Computed density and density of states near the Fermi level for crystals of space group P3m1

The following table holds 13 crystals of space group P3m1 together with their density and density of states near the Fermi level, all calculated by me with PBEsol in GPAW.

```
crystal,density (g/cm³),DOS within 0.2 eV of the Fermi level (states/eV per atom)
WMoSiC,10.746,0.4
Ge2Pb5C3,8.934,0.3
In3Pb5,10.172,0.6
Cd2AsI,6.286,0.2
InCuAg2,9.528,0.3
FePb2TeSe2,8.255,0.9
GePbC,8.332,0.3
In2NiAu,10.679,0.5
Al2Cu2Au3Sn2,10.208,0.3
Ti2NiCN2,5.499,0.5
MgZnGa2Ge2,5.584,0.3
Co3NiSiPb,10.212,1.2
SrMgCuAs2,4.842,0.5
```

I looked for a connection between the density and the density of states near the Fermi level but see none that is clear. The density is nearly the same for FePb2TeSe2 and GePbC (8.255 g/cm³ and 8.332 g/cm³), yet their densities of states near the Fermi level differ clearly: 0.9 states/eV per atom and 0.3 states/eV per atom. Averaged over the 3 crystals that contain indium, the density is 10.126 g/cm³. The remaining crystals average 7.890 g/cm³.